### Elastic constant C12, density, formation energy and Young's modulus for a set of crystals that contain tin

The table below lists the elastic constant C12, density, formation energy and Young's modulus of 7 crystals that contain tin, as calculated with PW91 in SIESTA 5.4.2.

```
crystal      structure  C12 (GPa)  density (g/cm³)  formation energy (eV/atom)  Young's modulus (GPa)
Sr2NbSnO6       P4/mmm         39            5.663                      -2.593                    181
Ba2SnPbO6       P4/mmm         53            7.285                      -2.044                    181
MgSnN2            P3m1         82            4.785                      -0.377                    139
GeSn       zinc blende         30            5.207                       0.022                     71
SiSn              P3m1         33            4.307                       0.131                     92
Si2SnC3           P3m1         77            4.636                       0.270                    316
Ge2SnC           P-6m2         46            5.566                       0.519                    123
```

The Young's modulus ranges from 71 GPa for GeSn to 316 GPa for Si2SnC3. A tendency can be seen for the elastic constant C12 to be higher in those crystals whose Young's modulus is higher. One departure from this pattern concerns Sr2NbSnO6 and MgSnN2. The Young's modulus of Sr2NbSnO6 is higher (181 GPa against 139 GPa), while its elastic constant C12 is lower (39 GPa against 82 GPa).